**Table of longitudinal speed of sound, elastic constant C44 and mean nearest-neighbour distance for crystals of two elements**

For 9 crystals of two elements, the longitudinal speed of sound, elastic constant C44 and mean nearest-neighbour distance were calculated with PBEsol. The calculations were run in the unnamed plane-wave code, and the results are collected in the table.

```
crystal,longitudinal speed of sound (km/s),C44 (GPa),mean nearest-neighbour distance (Å)
ThIr2 (cubic Laves),4.3,108.6,2.848
Pt4W (I4/m),4.7,163.1,2.729
LiAu5 (F-43m),3.3,48.1,2.848
CdTe (rock salt),3.4,15.5,2.999
GdSb (rock salt),3.7,20.8,3.086
Ti4O (Pm-3m),7.5,96.7,2.224
GdAs (rock salt),4.3,35.4,2.901
InMo3 (P4/mmm),5.3,104.6,2.733
ThAs2 (P4/nmm),4.2,33.0,2.930
```

Of all crystals in the table, CdTe has the lowest elastic constant C44 (15.5 GPa) and Pt4W the highest (163.1 GPa). In general, the mean nearest-neighbour distance is smaller where the elastic constant C44 is higher. An exception is found for ThIr2 and Ti4O: the elastic constant C44 of ThIr2 is higher (108.6 GPa against 96.7 GPa), yet its mean nearest-neighbour distance is larger (2.848 Å against 2.224 Å).